The table below lists volume per atom and band gap for 9 crystals of space group P3m1, calculated with PBE+SOC in VASP.

| crystal | volume per atom (Å³) | band gap (eV) |
|---|---|---|
| AlGa2N3 | 11.4 | 2.144 |
| AlBPN | 11.6 | 1.286 |
| GaBPN | 12.0 | 0.411 |
| MgCdTeS | 29.9 | 0.395 |
| Ga2InN3 | 13.2 | 0.328 |
| SiGe4Sn3 | 28.0 | 0.000 |
| WMoSiC | 12.6 | 0.000 |
| InBPN | 14.1 | 0.000 |
| WMoSiGe | 15.5 | 0.000 |

The volume per atom ranges from 11.4 Å³ for AlGa2N3 to 29.9 Å³ for MgCdTeS. The data indicate that a smaller volume per atom is usually found alongside a larger band gap. Against the tendency, MgCdTeS shows a larger band gap than WMoSiC (0.395 eV against 0.000 eV) together with a larger volume per atom (29.9 Å³ against 12.6 Å³). For the 5 entries that contain nitrogen, the mean volume per atom comes to 12.5 Å³. The rest of the table averages 21.5 Å³.